Calculations with PBE, run in GPAW, provide the formation energy and minimum direct gap of the 12 crystals that contain germanium listed below.

```
crystal	structure	formation energy (eV/atom)	minimum direct gap (eV)
Si3Ge5	P-43m	0.0267	0.56
ZrHfSiGeS8	I-4	-0.8432	0.70
SiGe2SnS5	Cm	-0.2697	1.10
V3GeTe5Se	Fmm2	-0.2591	0.44
Si5Ge	Cmc2_1	0.1041	0.53
Zn2WGeO6	R3	-1.5666	2.00
Ge2Se3S	C2	-0.2773	1.84
Ge3SnTe3Se	Cm	-0.1608	0.53
Zr2SiGeO8	Pmmm	-2.6020	1.34
BaSi3GeO9	P-6c2	-2.5608	4.16
Al2CdGeO6	R3	-2.0879	2.59
ZnGeO3	C2/c	-1.5127	2.20
```

A larger minimum direct gap is usually accompanied by a lower formation energy in this table. Not every crystal fits. ZnGeO3 has a larger minimum direct gap than Zr2SiGeO8 (2.20 eV against 1.34 eV), but a higher formation energy (-1.5127 eV/atom against -2.6020 eV/atom). Si3Ge5 and V3GeTe5Se also run against the tendency: the minimum direct gap is larger for Si3Ge5, at 0.56 eV compared with 0.44 eV, while the formation energy of Si3Ge5, 0.0267 eV/atom, is higher than that of V3GeTe5Se, -0.2591 eV/atom.